Density of states near the Fermi level, substitution energy, change in volume per atom and distance to the site's neighbours of point defects in crystals that contain titanium

Using the unnamed code with r2SCAN, we computed the density of states near the Fermi level, substitution energy, change in volume per atom and distance to the site's neighbours of 10 point defects in crystals that contain titanium. The table gives the values.

\begin{tabular}{lrrrrrr}
\hline
crystal & crystal structure & defect & DOS within 0.4 eV of the Fermi level (states/eV per atom) & substitution energy (eV) & change in volume (\%) & mean distance to neighbours (Å) \\
\hline
Ti3TaSi4 & Pmmm & Zr-doped, cell of 32 atoms & 0.55 & -0.45 & 1.0 & 2.846 \\
Ti3AlC & Pm-3m & Zr-doped, cell of 40 atoms & 0.64 & 0.43 & 1.2 & 2.194 \\
TiS & NiAs type & Zr-doped, cell of 36 atoms & 0.61 & -0.04 & 1.3 & 2.547 \\
TiMo7N8 & P3m1 & P-doped, cell of 32 atoms & 0.41 & 2.01 & 3.5 & 2.357 \\
TiIrO4 & Cmmm & Rh-doped, cell of 24 atoms & 0.35 & -0.26 & -0.3 & 1.990 \\
Ti4Co7Ge6 & Im-3m & Sn-doped, cell of 34 atoms & 0.75 & 1.22 & 1.6 & 2.508 \\
Ti2GaC & P6\_3/mmc & N-doped, cell of 32 atoms & 0.35 & -2.03 & -0.7 & 2.091 \\
Ti3In & P6\_3/mmc & Ga-doped, cell of 24 atoms & 1.10 & -0.54 & -1.6 & 2.873 \\
TiTa3C3 & R3m & Sc-doped, cell of 28 atoms & 0.33 & -0.36 & 0.7 & 2.289 \\
TiSi & Pnma & Cd-doped, cell of 32 atoms & 0.45 & 2.66 & 2.2 & 2.690 \\
\hline
\end{tabular}

The change in volume per atom was largest for P-doped TiMo7N8 (3.5 %) and smallest for Ga-doped Ti3In (-1.6 %). In most cases, the crystals with the higher substitution energy also showed the larger change in volume per atom. Rh-doped TiIrO4 and Zr-doped Ti3TaSi4 went against the tendency. The substitution energy was higher for Rh-doped TiIrO4 (-0.26 eV) than for Zr-doped Ti3TaSi4 (-0.45 eV), while the change in volume per atom of Rh-doped TiIrO4 (-0.3 %) was smaller than that of Zr-doped Ti3TaSi4 (1.0 %). Each defect was neutral, and atoms were exchanged with the pure elements in computing its energy.